# Density of states near the Fermi level and work function results for films that contain titanium

Calculations with r2SCAN in VASP were carried out for 14 films that contain titanium. The table lists the resulting density of states near the Fermi level and work function. The geometries used were taken from prior relaxations with PBEsol.

```
crystal        crystal structure                    film  DOS within 0.2 eV of the Fermi level (states/eV per atom)  work function (eV)
TiH2(110)               fluorite                   6.2 Å                                                       0.58               3.046
TiVSi2(100)                 Immm                   6.8 Å                                                       0.73               4.028
TiW(100)                    Cmmm                   6.3 Å                                                       1.55               3.817
TiNi2Si3(001)                  –  8 Å, Ti at the surface                                                       0.64               4.401
Hf2TiC3(001)                Immm                  14.3 Å                                                       0.23               3.430
TiNbCu2(100)                P2/m                  14.4 Å                                                       0.91               3.791
Ti2NbN3(001)                Immm                  13.6 Å                                                       0.40               3.351
ZrTi2N3(010)                Immm                   4.4 Å                                                       0.51               2.531
TiCd(100)                 P4/nmm                   5.7 Å                                                       1.07               3.707
TiSi2(001)                  Fddd                  10.6 Å                                                       0.52               3.680
TiSi(001)                   Pnma                   5.0 Å                                                       1.11               4.359
TiS(11-20)               WC type                   9.7 Å                                                       0.58               3.488
TiAl3(100)                I4/mmm                   7.6 Å                                                       0.66               4.426
Ti2SiGe(100)                   –  7 Å, Ti at the surface                                                       0.61               3.936
```

A higher density of states near the Fermi level mostly went together with a larger work function. Against the tendency, TiW(100) shows a higher density of states near the Fermi level than TiAl3(100) (1.55 states/eV per atom vs. 0.66 states/eV per atom), while its work function is smaller (3.817 eV vs. 4.426 eV). Similar density of states near the Fermi level did not mean similar work function here: ZrTi2N3(010) and TiSi2(001) had 0.51 states/eV per atom and 0.52 states/eV per atom, but 2.531 eV and 3.680 eV.